## Calculated lattice parameter b and lattice parameter a for crystals of space group Pm that contain arsenic

We calculated lattice parameter b and lattice parameter a for 6 crystals of space group Pm that contain arsenic with AM05, using SIESTA. The table gives the results. The mean atomic mass column follows directly from each formula and was not calculated. Calculations of this kind do not show whether all of these crystals can be made, and some exist only on paper.

```json
[
  {"crystal": "AlGa7Sb4As4", "mean atomic mass (u)": 81.4, "b (Å)": 4.2026, "a (Å)": 7.275},
  {"crystal": "Al3GaSb2As2", "mean atomic mass (u)": 68.0, "b (Å)": 4.2083, "a (Å)": 7.286},
  {"crystal": "Ga3InAs3P", "mean atomic mass (u)": 72.5, "b (Å)": 4.0696, "a (Å)": 7.063},
  {"crystal": "Ga4SbAsP2", "mean atomic mass (u)": 67.2, "b (Å)": 4.0243, "a (Å)": 6.962},
  {"crystal": "Al5Ga3Sb4As4", "mean atomic mass (u)": 70.7, "b (Å)": 4.2094, "a (Å)": 7.287},
  {"crystal": "In4Sb2AsP", "mean atomic mass (u)": 101.1, "b (Å)": 4.4565, "a (Å)": 7.708}
]
```

The order of the crystals by lattice parameter a is identical to their order by lattice parameter b. The largest lattice parameter a is found for In4Sb2AsP and the smallest lattice parameter a for Ga4SbAsP2, at 7.708 Å and 6.962 Å.